### Density, Young's modulus and volume per atom of crystals of three elements

The table lists density, Young's modulus and volume per atom for 14 crystals of three elements, calculated with PET-OMAD-S in UPET 0.3.1.

```
crystal            density (g/cm³)  Young's modulus (GPa)  volume per atom (Å³)
AlGa3Sb4 (P-43m)               5.2                  68.30                 28.67
ZnCdSe2 (R3m)                  5.5                  55.46                 25.19
NaLi2Ga2 (I4/mmm)              2.8                  35.83                 20.57
NaScPd2 (P4/mmm)               6.4                  56.60                 18.35
TiAl6W (P4/mmm)                5.4                 161.26                 15.12
Ta2PbO6 (P-31m)                8.5                 110.01                 14.38
GaCuRu (I4mm)                 10.1                 128.58                 12.86
CaWO4 (I4_1/a)                 6.2                  76.34                 12.81
ZrHfN2 (P4/mmm)               10.7                 366.86                 11.57
ZnWO4 (P2/c)                   7.9                 135.20                 10.94
NaLi3H4 (Pm-3m)                1.0                  56.38                  9.66
NbVN2 (P-62m)                  7.4                 496.98                  9.60
HfTi2B6 (R-3m)                 7.0                 509.61                  8.90
GaB2N3 (Imm2)                  5.0                 534.15                  7.40
```

The Young's modulus ranges from 35.83 GPa for NaLi2Ga2 to 534.15 GPa for GaB2N3. Crystals with a larger volume per atom tend to have a lower Young's modulus, though not in every case. The comparison of TiAl6W with NaLi3H4 runs against the tendency: the volume per atom of TiAl6W is larger (15.12 Å³ against 9.66 Å³), whereas its Young's modulus is higher (161.26 GPa against 56.38 GPa). Separating the table into crystals that contain nitrogen and those that do not gives mean Young's moduli of 466.00 GPa for the 3 in the first group and 126.69 GPa for the rest.